Calculations with UPET at the PET-OMAD-S level have now been completed for 12 crystals that contain aluminium, and the table gives their transverse speed of sound, estimated Vickers hardness and mean nearest-neighbour distance. Mean atomic masses were taken from the formulas, not from the calculations.

\begin{tabular}{lrrrrr}
\hline
crystal & structure & transverse speed of sound (km/s) & mean atomic mass (u) & estimated Vickers hardness (GPa) & mean nearest-neighbour distance (Å) \\
\hline
AlGaIn2Sb2As2 & Cm & 2.18 & 90 & 3.78 & 2.57 \\
Al2GaInB2Sb6 & C2 & 2.32 & 83 & 4.32 & 2.51 \\
AlGa2In2As5 & R3m & 2.42 & 77 & 4.54 & 2.50 \\
AlIn5P6 & P-4m2 & 2.69 & 66 & 4.87 & 2.50 \\
AlInP2 & P3m1 & 3.05 & 51 & 5.20 & 2.41 \\
Al3GaAs3P & R3m & 3.13 & 51 & 5.62 & 2.42 \\
Al4AsP3 & R3m & 3.89 & 34 & 6.20 & 2.38 \\
Al3P2N & P3m1 & 4.12 & 26 & 6.63 & 2.13 \\
AlGa2InAs2N2 & Cm & 2.91 & 57 & 7.01 & 2.11 \\
Al4PN3 & P-43m & 4.91 & 23 & 10.82 & 1.99 \\
Al2Ga3InN6 & Cm & 4.13 & 38 & 14.11 & 1.93 \\
Ga3AlN4 & Pm & 4.37 & 37 & 15.68 & 1.92 \\
\hline
\end{tabular}

- As a rule, a larger mean nearest-neighbour distance goes along with a lower estimated Vickers hardness in this table.
- For Al3GaAs3P and AlInP2, things go the other way: Al3GaAs3P leads in mean nearest-neighbour distance with 2.42 Å against 2.41 Å, but its estimated Vickers hardness is higher, at 5.62 GPa compared with 5.20 GPa.
- Ranked by estimated Vickers hardness, Ga3AlN4 stands at the top with 15.68 GPa and AlGaIn2Sb2As2 at the bottom with 3.78 GPa.